Using PySCF at the PBE0 level, we obtain the band gaps for 7 crystals that contain tellurium. The table below summarizes them. We take the crystal structures from relaxations carried out beforehand with PBE. We derive the mean atomic mass from the formula alone, not from the calculations.

| crystal | structure | mean atomic mass (u) | band gap (eV) |
|---|---|---|---|
| Hg4Te3Se | P-43m | 158.02 | 0.00 |
| AuSbTeSe | P3m1 | 131.33 | 0.00 |
| Pb2TeS | R-3m | 143.51 | 1.62 |
| Cd4TeSe3 | P-43m | 101.77 | 1.83 |
| LiSbTeSe | P3m1 | 83.82 | 1.87 |
| AlInCdTe4 | I-4 | 109.23 | 2.52 |
| Al2CdTe4 | I-4 | 96.68 | 2.98 |

- The band gap and the mean atomic mass largely run against each other: where the band gap is larger, the mean atomic mass is usually lower.
- One exception concerns Pb2TeS and AuSbTeSe: Pb2TeS has the larger band gap, 1.62 eV compared with 0.00 eV, but its mean atomic mass, 143.51 u, is higher than the 131.33 u of AuSbTeSe.
- A mean band gap of 2.44 eV characterizes the 3 crystals that contain cadmium, compared with 0.87 eV for the others.